Calculated with PBEsol in CP2K, the density of states near the Fermi level and mean nearest-neighbour distance of 15 crystals that contain palladium are collected in the table below.

| crystal | structure | DOS within 0.2 eV of the Fermi level (states/eV per atom) | mean nearest-neighbour distance (Å) |
|---|---|---|---|
| LuPd2Sb | Heusler | 0.285 | 2.895 |
| Pd2SiGe | P2_1/m | 0.287 | 2.460 |
| Pd3Pb2Se2 | R-3m | 0.443 | 2.628 |
| Sr2PdSe3 | Immm | 0.478 | 2.674 |
| CoPdSi | P6_3/mmc | 0.610 | 2.409 |
| TiPd4Ge | P-6m2 | 0.718 | 2.565 |
| Co2PdPtO4 | C2/m | 0.200 | 1.915 |
| HfPd2 | I4/mmm | 0.628 | 2.773 |
| PdSe2 | Pnnm | 0.569 | 2.532 |
| LiMgHgPd | F-43m | 0.346 | 2.795 |
| Pd3PtSi4 | P4mm | 0.215 | 2.462 |
| Ti3CoPd2Ge3 | Amm2 | 0.830 | 2.480 |
| SrPd2P2 | I4/mmm | 0.368 | 2.536 |
| PdSn | R-3m | 0.568 | 2.824 |
| FePd | P4/mmm | 0.640 | 2.654 |

Density of states near the Fermi level and mean nearest-neighbour distance do not appear to be related in any clear way here. The highest density of states near the Fermi level in the table belongs to Ti3CoPd2Ge3 (0.830 states/eV per atom), the lowest to Co2PdPtO4 (0.200 states/eV per atom).